Calculated values: volume per atom, density and density of states near the Fermi level of crystals that contain cobalt

For 14 crystals that contain cobalt, the table gives the volume per atom, density and density of states near the Fermi level as calculated with LDA in CP2K. The mean atomic mass follows from the formula and is not a calculated result.

| crystal | mean atomic mass (u) | volume per atom (Å³) | density (g/cm³) | DOS within 0.2 eV of the Fermi level (states/eV per atom) |
|---|---|---|---|---|
| ZrCo2 (cubic Laves) | 69.70 | 12.8 | 9.07 | 1.19 |
| TiCo2Sn (Heusler) | 71.11 | 13.1 | 8.99 | 0.45 |
| FeCo (Cmmm) | 57.39 | 10.6 | 8.95 | 0.86 |
| Co3SiSn3 (Cm) | 80.14 | 16.0 | 8.33 | 0.59 |
| Co2NiGe6 (P-3m1) | 68.04 | 14.3 | 7.91 | 0.30 |
| Co2GeP (P-6m2) | 55.37 | 12.0 | 7.63 | 0.56 |
| Co2IN (P3m1) | 64.69 | 14.3 | 7.54 | 1.03 |
| VAlCo2 (Heusler) | 48.95 | 11.1 | 7.32 | 0.59 |
| MgCo3C (Pm-3m) | 42.62 | 10.1 | 6.98 | 0.76 |
| TiAlCo2 (P4/mmm) | 48.18 | 11.6 | 6.90 | 0.65 |
| Mg2Co3Ni3C2 (Pmmm) | 42.55 | 10.3 | 6.88 | 0.54 |
| Mg2Co3Ni3C2 (P4mm) | 42.55 | 10.3 | 6.88 | 0.67 |
| CoSi (Pnma) | 43.51 | 11.0 | 6.55 | 0.57 |
| CoNiSi2P2 (R3m) | 39.29 | 12.6 | 5.16 | 0.41 |

The density ranges from 5.16 g/cm³ for CoNiSi2P2 to 9.07 g/cm³ for ZrCo2. Crystals with a higher density tend to have a higher mean atomic mass. One exception is ZrCo2, whose density (9.07 g/cm³) is higher than that of Co3SiSn3 (8.33 g/cm³) while its mean atomic mass (69.70 u) is lower than that of Co3SiSn3 (80.14 u). Co3SiSn3 has the heavier atoms but also the larger volume per atom, 16.0 Å³ compared with 12.8 Å³ for ZrCo2. This is why it is less dense than ZrCo2. FeCo is a further exception: its density is higher than that of Co2NiGe6 (8.95 g/cm³ vs. 7.91 g/cm³), yet its mean atomic mass is lower than that of Co2NiGe6 (57.39 u vs. 68.04 u). Since density is mean atomic mass over volume per atom, the larger volume per atom of Co2NiGe6 (14.3 Å³, compared with 10.6 Å³ for FeCo) outweighs its heavier atoms and makes it less dense. The 4 crystals that contain nickel have a mean density of 6.71 g/cm³, the others one of 7.83 g/cm³.